### Computed density and volume per atom of crystals of two elements

Calculations with WC in SIESTA 5.4.2 supplied the density and volume per atom shown for the 12 crystals of two elements in this table. Unlike the other columns, the mean atomic mass comes from the formula alone and not from the calculations.

| crystal | structure | mean atomic mass (u) | density (g/cm³) | volume per atom (Å³) |
|---|---|---|---|---|
| FePt | CsCl type | 125 | 15.1 | 13.8 |
| W6Mo | C2/m | 171 | 18.1 | 15.8 |
| Al3Pd2 | P-3m1 | 59 | 6.1 | 16.0 |
| FeAu3 | Cu3Au type | 162 | 16.6 | 16.2 |
| AlAg | Pmma | 67 | 6.8 | 16.5 |
| ScPd | CsCl type | 76 | 7.2 | 17.4 |
| Li2Se | antifluorite | 31 | 2.9 | 18.0 |
| Ni3Sb4 | C2/m | 95 | 8.5 | 18.6 |
| CuSe | P6_3/mmc | 71 | 5.9 | 20.1 |
| Si9Ge | I-4 | 33 | 2.6 | 20.6 |
| MgS2 | R-3m | 29 | 2.4 | 20.8 |
| Na3As | P6_3/mmc | 36 | 2.4 | 25.1 |

Crystals with a larger volume per atom tend to have a lower density, though the trend is not strict. Not every pair follows it, however. For Ni3Sb4 the volume per atom is 18.6 Å³ and for Al3Pd2 it is 16.0 Å³, so Ni3Sb4 has the larger volume per atom, but its density of 8.5 g/cm³ is higher than the 6.1 g/cm³ found for Al3Pd2. The higher density of Ni3Sb4 comes entirely from its heavier atoms. Their mean mass of 95 u, compared with 59 u for Al3Pd2, more than makes up for the larger volume each atom occupies.